All 12 crystals that contain copper in the table were run with PBEsol in VASP, and the columns give maximum zone-centre phonon frequency without LO shift, mean nearest-neighbour distance and elastic constant C12.

| crystal | max. phonon at Γ, no LO shift (cm⁻¹) | mean nearest-neighbour distance (Å) | C12 (GPa) |
|---|---|---|---|
| GdCu (CsCl type) | 132 | 2.984 | 55 |
| InCuAu (half-Heusler) | 158 | 2.672 | 100 |
| TaGaCu2 (Heusler) | 190 | 2.609 | 170 |
| InCd2CuSe4 (I-42m) | 200 | 2.489 | 49 |
| ZrCuSn2 (P4/nmm) | 206 | 2.786 | 81 |
| SrCu2Ge2 (I4/mmm) | 214 | 2.609 | 25 |
| TiZnCu2 (Heusler) | 262 | 2.559 | 133 |
| AlCuGe (half-Heusler) | 276 | 2.525 | 88 |
| In2CuAsS2 (I-4m2) | 302 | 2.430 | 37 |
| TiAlCoCu (P4mm) | 321 | 2.495 | 115 |
| TiCu4Ag (F-43m) | 366 | 2.534 | 116 |
| LiCu3O2 (R-3m) | 747 | 1.820 | 98 |

TaGaCu2 has the highest elastic constant C12 here (170 GPa), and SrCu2Ge2 the lowest (25 GPa). There's no obvious connection between elastic constant C12 and maximum zone-centre phonon frequency without LO shift in these numbers. For the 3 entries that contain titanium, the mean elastic constant C12 comes to 121 GPa. The remaining crystals average 78 GPa.